**Crystals of space group Imm2 that contain arsenic, density and lattice parameter a**

This table holds the calculated density and lattice parameter a of 16 crystals of space group Imm2 that contain arsenic. The calculations were done in VASP 6.6.1 at the LDA level. The mean atomic mass in the table is not a calculated result. It follows directly from the formula.

| crystal | density (g/cm³) | mean atomic mass (u) | a (Å) |
|---|---|---|---|
| Ga2InAs3 | 5.58 | 79.8 | 4.0631 |
| TaNbAs2 | 10.38 | 105.9 | 3.4149 |
| AlIn6Sb3As4 | 5.59 | 98.6 | 4.3695 |
| Ga3As2P | 5.09 | 65.0 | 3.9191 |
| AlIn2Sb2As | 5.37 | 95.8 | 4.3728 |
| In3As2P | 5.47 | 87.5 | 4.2221 |
| AlIn2AsP2 | 4.55 | 65.6 | 4.0858 |
| Al4InSbAs4 | 4.35 | 64.4 | 4.1153 |
| Ga2In3Sb3As2 | 5.76 | 99.9 | 4.3316 |
| Ga3AsP2 | 4.69 | 57.7 | 3.8671 |
| Ga2In3As2P3 | 5.10 | 72.7 | 4.0453 |
| B3SbAsP | 5.14 | 43.3 | 3.3973 |
| Al2GaAs3 | 4.31 | 58.1 | 3.9891 |
| Al2GaAsP2 | 3.47 | 43.4 | 3.8885 |
| Nb2AsP | 7.51 | 72.9 | 3.3416 |
| GaIn2As3 | 5.67 | 87.4 | 4.1626 |

In most cases, the crystal with the higher mean atomic mass also has the higher density. An exception: AlIn2Sb2As has a mean atomic mass of 95.8 u and Nb2AsP one of 72.9 u, so the mean atomic mass of AlIn2Sb2As is higher. Even so, the density of AlIn2Sb2As (5.37 g/cm³) is lower than that of Nb2AsP (7.51 g/cm³). More room per atom makes AlIn2Sb2As the less dense of the two. Its volume per atom is 29.616 Å³, while that of Nb2AsP is 16.119 Å³, and this more than offsets the heavier atoms of AlIn2Sb2As. Splitting the table helps here: the 6 crystals that contain aluminium have an average density of 4.61 g/cm³, the other crystals one of 6.04 g/cm³. Of all crystals here, Al2GaAsP2 comes out with the lowest density, 3.47 g/cm³. At the other end is TaNbAs2, with 10.38 g/cm³. As a rule, LDA underestimates volumes slightly, and the densities end up slightly above measured values.